The lattice parameter b and lattice parameter a of 8 crystals of space group P2_1/c that contain ruthenium were calculated with PBE in VASP and are gathered in the table that follows.

\begin{tabular}{lrr}
\hline
crystal & b (Å) & a (Å) \\
\hline
RhRuO4 & 4.5209 & 5.4964 \\
RuP4 & 4.7015 & 4.7096 \\
NbRuO4 & 4.9820 & 4.9899 \\
TaRuO4 & 4.9964 & 4.9916 \\
RuAs4 & 5.0913 & 5.0849 \\
RuSb4 & 5.7014 & 5.7739 \\
LiLa2RuO6 & 5.7769 & 5.5578 \\
Al9Ru2 & 6.5179 & 6.3365 \\
\hline
\end{tabular}

Crystals with a larger lattice parameter a tend to have a larger lattice parameter b as well, though the trend is not strict. Compare RhRuO4 with NbRuO4. The former has the larger lattice parameter a, 5.4964 Å against 4.9899 Å, but its lattice parameter b is smaller, 4.5209 Å against 4.9820 Å. For RuP4 4.7096 Å, RuAs4 5.0849 Å, RuSb4 5.7739 Å, the lattice parameter a climbs at every step as the changing element moves further down its group. Of the crystals in the table, Al9Ru2 has the largest lattice parameter a, at 6.3365 Å, and RuP4 has the smallest, at 4.7096 Å.